Films that contain phosphorus, with calculated band gap, electron affinity, surface energy and ionisation energy

The table listed the band gap, electron affinity, surface energy and ionisation energy of 9 films that contain phosphorus, calculated with r2SCAN in VASP.

| crystal | crystal structure | film | band gap (eV) | electron affinity (eV) | surface energy (J/m²) | ionisation energy (eV) |
|---|---|---|---|---|---|---|
| Ga3As2P(100) | I-4m2 | 8.0 Å | 1.326 | 3.98 | 0.8 | 5.3 |
| In3P2N(11-20) | P3m1 | 5.9 Å | 0.765 | 4.43 | 0.7 | 5.2 |
| Al3AsP2(010) | Imm2 | 17.6 Å | 1.334 | 4.39 | 1.0 | 5.7 |
| AlGa2As2P(010) | Imm2 | 4.0 Å | 2.038 | 3.60 | 0.7 | 5.6 |
| BP(10-10) | wurtzite | 11.0 Å | 0.746 | 4.42 | 1.6 | 5.2 |
| AlGa2In2P5(11-20) | R3m | 7.9 Å | 1.633 | 3.99 | 0.8 | 5.6 |
| In5Sb2AsP2(010) | Cm | 8.7 Å | 1.273 | 3.82 | 0.5 | 5.1 |
| Ba2PCl(11-20) | R-3m | 9.2 Å | 1.501 | 1.51 | 0.6 | 3.0 |
| Al2GaAsP2(010) | Imm2 | 5.9 Å | 0.681 | 5.00 | 1.0 | 5.7 |

- A higher surface energy mostly went together with a larger electron affinity.
- The tendency did not hold for Ga3As2P(100) and In3P2N(11-20). With a higher surface energy (0.8 J/m² against 0.7 J/m²), Ga3As2P(100) nevertheless had the smaller electron affinity of the two (3.98 eV against 4.43 eV).
- The surface energy ranged from 0.5 J/m² for In5Sb2AsP2(010) to 1.6 J/m² for BP(10-10).
- A mean surface energy of 0.7 J/m² was found for the 3 crystals that contain indium, compared with 0.9 J/m² for the remainder.